# Table: outward shift of the neighbours, maximum shift of a host atom and defect formation energy of point defects in crystals that contain silicon

The table lists outward shift of the neighbours, maximum shift of a host atom and defect formation energy for 9 point defects in crystals that contain silicon, calculated with SevenNet-0 in SevenNet.

| crystal | crystal structure | defect | mean outward shift of neighbours (Å) | max. shift of a host atom (Å) | defect formation energy (eV) |
|---|---|---|---|---|---|
| SiGeO4 | Cmmm | Si-on-Ge antisite, cell of 24 atoms | −0.070 | 0.09 | −2.828 |
| CoNiSi4 | R-3m | Co-on-Ni antisite, cell of 24 atoms | −0.038 | 0.04 | −0.304 |
| Si5Sn | I-4m2 | Si-on-Sn antisite, cell of 30 atoms | −0.171 | 0.17 | 0.063 |
| SiC3 | P-4m2 | C-on-Si antisite, +1% biaxial strain in the (001) plane, cell of 32 atoms | −0.188 | 0.19 | 0.919 |
| YbSi | Cmcm | Yb vacancy, cell of 31 atoms | −0.013 | 0.12 | 0.967 |
| Si9Ge5 | C2 | Si vacancy (site 2 of 5), cell of 27 atoms | −0.205 | 0.28 | 1.892 |
| SiGe | Imm2 | Si vacancy (site 3 of 5), cell of 31 atoms | −0.209 | 0.27 | 1.927 |
| Si3GeO8 | Cmmm | Ge-on-Si antisite (site 1 of 2), cell of 24 atoms | 0.067 | 0.08 | 3.229 |
| Si5GeN8 | Pm | N vacancy (site 6 of 8), cell of 27 atoms | −0.097 | 0.13 | 5.508 |

The outward shift of the neighbours tends to fall as the maximum shift of a host atom rises, with some exceptions. The comparison between the Yb vacancy in YbSi and the Si-on-Ge antisite in SiGeO4 breaks the pattern. The maximum shift of a host atom is 0.12 Å for the Yb vacancy in YbSi and 0.09 Å for the Si-on-Ge antisite in SiGeO4, but the outward shift of the neighbours of the Yb vacancy in YbSi, −0.013 Å, is larger than the −0.070 Å found for the Si-on-Ge antisite in SiGeO4.